**Calculated distance to the site's neighbours, change in volume per atom and substitution energy of gallium-doped crystals that contain selenium**

Here are the distance to the site's neighbours, change in volume per atom and substitution energy of 9 gallium-doped crystals that contain selenium, as obtained from SevenNet-0 calculations with SevenNet.

```
crystal	crystal structure	defect	mean distance to neighbours (Å)	change in volume (%)	substitution energy (eV)
Sn4SeS7	R3m	Ga-doped, cell of 24 atoms	2.514	-2.0	0.05
InCuSe2	I-42d	Ga-doped, cell of 32 atoms	2.491	-1.5	-0.10
ZnCdTeSe	R3m	Ga-doped, cell of 28 atoms	2.565	-1.2	0.19
Zn3Hg2Se3S2	R3m	Ga-doped, cell of 30 atoms	2.381	-1.1	-1.15
InCuSiSe4	I-4	Ga-doped, cell of 35 atoms	2.444	-0.2	-0.21
Mg2Mn3AlSe8	R-3m	Ga-doped, cell of 28 atoms	2.506	-0.1	1.05
CdPb2SeS2	P3m1	Ga-doped, cell of 24 atoms	2.744	0.3	0.34
MgZnSe2	R3m	Ga-doped, cell of 28 atoms	2.503	0.3	0.26
ZnInAsSe	R3m	Ga-doped, cell of 28 atoms	2.555	0.5	0.38
```

There is a tendency for the substitution energy to be higher where the distance to the site's neighbours is larger. The trend breaks for Ga-doped ZnCdTeSe and Ga-doped Mg2Mn3AlSe8. Although Ga-doped ZnCdTeSe has the larger distance to the site's neighbours of the two (2.565 Å and 2.506 Å), its substitution energy is lower, at 0.19 eV against 1.05 eV. A close match in distance to the site's neighbours does not mean a close substitution energy. Ga-doped Sn4SeS7 and Ga-doped Mg2Mn3AlSe8 have 2.514 Å and 2.506 Å, but 0.05 eV and 1.05 eV.

The defect energies are for neutral defects, with atoms exchanged against the pure elements.